For 20 crystals of space group P4/mmm, the densities of states near the Fermi level were calculated with PBE in FLEUR MaX-R8.1 and collected in the table below. The geometries used here came from an earlier relaxation with PBEsol. Mean atomic masses were taken from the composition given by each formula and were not part of the calculated results.

```
crystal    DOS within 0.2 eV of the Fermi level (states/eV per atom)  mean atomic mass (u)
MnPd6Pt                                                         1.47                 111.1
Ti2CoCu                                                         1.15                  54.6
RuMo                                                            1.06                  98.5
TaNbCo6                                                         0.93                  78.4
InAuPd6                                                         0.91                 118.8
Fe2CoPt5                                                        0.76                 143.3
HfVN2                                                           0.70                  64.4
NbMoN2                                                          0.61                  54.2
TaMoN2                                                          0.56                  76.2
CuPbBi2                                                         0.47                 172.2
MnGa2Co                                                         0.44                  63.3
Al3GaNi4                                                        0.42                  48.2
ZrTiN2                                                          0.41                  41.8
TiTa3C4                                                         0.32                  79.8
HfTiSi2                                                         0.27                  70.6
BaTi2PbS6                                                       0.27                  63.3
Li2GaPTe                                                        0.25                  48.4
MgGaHC                                                          0.12                  26.8
MgInHC                                                          0.12                  38.0
MgAlHC                                                          0.10                  16.1
```

Crystals with a higher mean atomic mass tended to have a higher density of states near the Fermi level as well. Not every crystal followed this tendency. CuPbBi2, with a mean atomic mass of 172.2 u, had a higher mean atomic mass than Ti2CoCu (54.6 u), yet its density of states near the Fermi level of 0.47 states/eV per atom was lower than the 1.15 states/eV per atom of Ti2CoCu. TiTa3C4 and NbMoN2 likewise did not follow the tendency: with 79.8 u against 54.2 u, TiTa3C4 had the higher mean atomic mass, while its density of states near the Fermi level was lower, at 0.32 states/eV per atom against 0.61 states/eV per atom for NbMoN2. The 3 crystals that contain magnesium had a mean density of states near the Fermi level of 0.11 states/eV per atom, the others a mean of 0.65 states/eV per atom. Of the crystals listed, MnPd6Pt had the highest density of states near the Fermi level, 1.47 states/eV per atom, and MgAlHC had the lowest density of states near the Fermi level, 0.10 states/eV per atom.